### Films with (11-20) faces: mean nearest-neighbour distance, work function and density of states near the Fermi level

The table lists mean nearest-neighbour distance, work function and density of states near the Fermi level for 8 films with (11-20) faces. I calculated all values with PBEsol in VASP 6.6.1.

| crystal | crystal structure | film | mean nearest-neighbour distance (Å) | work function (eV) | DOS within 0.2 eV of the Fermi level (states/eV per atom) |
|---|---|---|---|---|---|
| Li3Y2(11-20) | – | 8 Å, Y at the surface | 3.035 | 3.1 | 1.46 |
| HfSn(11-20) | R-3m | 11.2 Å | 2.978 | 3.6 | 0.86 |
| LuYPCl(11-20) | R3m | 5.9 Å | 2.658 | 3.1 | 0.65 |
| Al5Cu7Sn2(11-20) | – | 10 Å, Sn at the surface | 2.494 | 4.3 | 0.22 |
| TaP(11-20) | WC type | 9.9 Å | 2.482 | 4.2 | 0.48 |
| ZrHfCN(11-20) | R3m | 6.5 Å | 2.131 | 3.4 | 0.48 |
| Y2HfB6(11-20) | – | 10 Å, Hf at the surface | 2.037 | 4.2 | 0.55 |
| WSiC2(11-20) | R3m | 4.6 Å | 1.868 | 4.7 | 0.46 |

Crystals with a higher density of states near the Fermi level mostly have a smaller work function. Compare Y2HfB6(11-20) and ZrHfCN(11-20). The density of states near the Fermi level of Y2HfB6(11-20) is higher (0.55 states/eV per atom against 0.48 states/eV per atom), but its work function, 4.2 eV, is larger than that of ZrHfCN(11-20), 3.4 eV.